This section collects minimum optical phonon frequency, Young's modulus and elastic constant C13 for 10 crystals that contain gallium. All values are my own PET-OMat-S+D3(BJ) results from UPET.

| crystal | min. optical phonon at Γ (cm⁻¹) | Young's modulus (GPa) | C13 (GPa) |
|---|---|---|---|
| GaIn2Sb3 (I-4m2) | 35 | 53.4 | 35.71 |
| AlGa4Sb5 (R3m) | 32 | 74.1 | 23.71 |
| Al3Ga5S8 (P3m1) | 18 | 54.6 | 10.98 |
| Sc2AlGaN4 (P4/mmm) | 116 | 373.2 | 118.72 |
| GaInSeS (P-6m2) | 19 | 41.1 | 11.45 |
| Ga3InTeSe3 (P3m1) | 17 | 38.5 | 12.88 |
| GaAlN2 (P3m1) | 182 | 292.3 | 87.10 |
| GaInCu2O4 (R-3m) | 37 | 102.0 | 102.74 |
| Al2Ga2InSb5 (R3m) | 28 | 65.8 | 26.85 |
| Sr2CaGa3Sn3H3 (R3) | 73 | 76.8 | 25.13 |

The Young's modulus ranges from 38.5 GPa for Ga3InTeSe3 to 373.2 GPa for Sc2AlGaN4. On the whole, the Young's modulus rises with the minimum optical phonon frequency, though not for every pair. GaIn2Sb3 and Al2Ga2InSb5 go against this: GaIn2Sb3 has the higher minimum optical phonon frequency of the two (35 cm⁻¹ against 28 cm⁻¹), yet its Young's modulus is lower (53.4 GPa against 65.8 GPa). I find a mean Young's modulus of 60.2 GPa for the 5 crystals that contain indium and of 174.2 GPa for the remainder.